### Sheets that contain copper and their mean nearest-neighbour distance, work function and density of states near the Fermi level

Here we have 6 sheets that contain copper, and for each of them the mean nearest-neighbour distance, work function and density of states near the Fermi level as calculated with PBEsol. The calculations were run in VASP 6.6.1.

```
crystal  mean nearest-neighbour distance (Å)  work function (eV)  DOS within 0.2 eV of the Fermi level (states/eV per atom)
CuI2                                    2.72                 5.6                                                       1.25
CuBr2                                   2.54                 6.1                                                       1.20
CuCl2                                   2.26                 6.4                                                       0.92
CuSe                                    2.41                 5.6                                                       0.63
CuBi2S4                                 2.62                 5.7                                                       0.55
CrCuO4                                  1.82                 7.0                                                       0.44
```

There is an inverse tendency here: a larger mean nearest-neighbour distance usually comes with a smaller work function. CuBi2S4 does not fit this tendency: its mean nearest-neighbour distance is larger than that of CuSe (2.62 Å against 2.41 Å), yet its work function is larger (5.7 eV against 5.6 eV).